### Computed maximum gap near the Fermi level and maximum atomic spin moment of selected point defects in crystals that contain aluminium

This table holds calculated maximum gap near the Fermi level and maximum atomic spin moment for 6 point defects in crystals that contain aluminium. The calculations were done in VASP 6.6.1 at the mBJ level. All structures come from a preceding relaxation carried out with PBEsol.

```
crystal	crystal structure	defect	max. gap near the Fermi level (eV)	max. spin moment of an atom (μB)
AlAs	Cmc2_1	As vacancy, −1% biaxial strain in the (10-10) plane, cell of 31 atoms	0.59	0.1
AlGaO3	Cm	25% Pb	1.88	0.2
Al2O3	C2/m	8.33% F	3.13	0.1
YAlO3	R-3c	25% Cd	5.77	0.2
LuAl3O6	R3	Lu vacancy, cell of 39 atoms	4.82	0.7
Al4AsP3	Cm	As vacancy, cell of 31 atoms	1.12	0.0
```

No crystal in the table exceeds the maximum gap near the Fermi level of YAlO3 with 25% Cd, which is 5.77 eV, and none falls below that of the As vacancy in AlAs, which is 0.59 eV. In most cases, the crystals with a larger maximum atomic spin moment are also those with a larger maximum gap near the Fermi level. The tendency does not hold for the As vacancy in AlAs and the As vacancy in Al4AsP3. With 0.1 μB against 0.0 μB, the As vacancy in AlAs has the larger maximum atomic spin moment, but with 0.59 eV against 1.12 eV, its maximum gap near the Fermi level is smaller.